### A look at gap between filled and empty levels and defect formation energy in point defects in crystals that contain selenium

Calculations with PBEsol, run in VASP, supplied the gap between filled and empty levels and defect formation energy of the 17 point defects in crystals that contain selenium collected in the table below.

```
crystal,crystal structure,defect,gap between filled and empty levels (eV),defect formation energy (eV)
LaCuSeO,P4/nmm,"La vacancy, cell of 31 atoms",0.000,8.63
Ge3TeSeS,Cm,"O interstitial, cell of 25 atoms",0.000,-0.54
ZrHfSe4,–,"Zr-on-Hf antisite, sheet, cell of 36 atoms",0.311,-0.02
Zn5HgSe6,Pm,"Zn vacancy (site 1 of 5), cell of 23 atoms",0.000,2.98
SiSnSe2S2,C2,"S vacancy, +3% biaxial strain in the (001) plane, cell of 29 atoms",1.513,1.62
Sn2Pb3Se2S3,R3m,"Sn-on-Se antisite (site 1 of 2), cell of 30 atoms",0.000,2.28
Sn3Pb3Te2SeS3,Cm,"S-on-Pb antisite (site 2 of 2), cell of 36 atoms",0.145,1.74
Cd5TeSe2S2,I-4m2,"Se vacancy, cell of 29 atoms",0.778,2.58
MgHgTeSe,P3m1,"Se-on-Te antisite, cell of 36 atoms",0.000,-0.63
MnCdSe2,C2/m,"Cd-on-Mn antisite, cell of 32 atoms",0.143,-0.13
Mg3HgSeS3,Pm,"Se vacancy, cell of 31 atoms",1.843,1.49
Al2TeSe,–,"Te-on-Se antisite, sheet, cell of 36 atoms",1.494,0.59
BaSe,rock salt,"H interstitial, cell of 33 atoms",0.410,1.57
Y2Se2S,P-6m2,"Se-on-S antisite, −1% biaxial strain in the (0001) plane, cell of 35 atoms",0.711,0.90
ZnCd3Se4,P-43m,"Se vacancy, cell of 31 atoms",1.356,2.51
Na2SeO3,P321,"Na vacancy (site 1 of 3), cell of 35 atoms",0.000,3.78
PdSeS,Pca2_1,"Pd vacancy, cell of 23 atoms",0.000,1.50
```

No consistent relation between the defect formation energy and the gap between filled and empty levels emerges from these values. The highest defect formation energy in the table belongs to the La vacancy in LaCuSeO, at 8.63 eV, while the Se-on-Te antisite in MgHgTeSe sits at the other end with -0.63 eV. A near tie in defect formation energy (1.49 eV for the Se vacancy in Mg3HgSeS3, 1.50 eV for the Pd vacancy in PdSeS) does not carry over to the gap between filled and empty levels, which is 1.843 eV for the Se vacancy in Mg3HgSeS3 and 0.000 eV for the Pd vacancy in PdSeS.

Each defect is neutral, and its energy is given for atoms traded with the pure elements.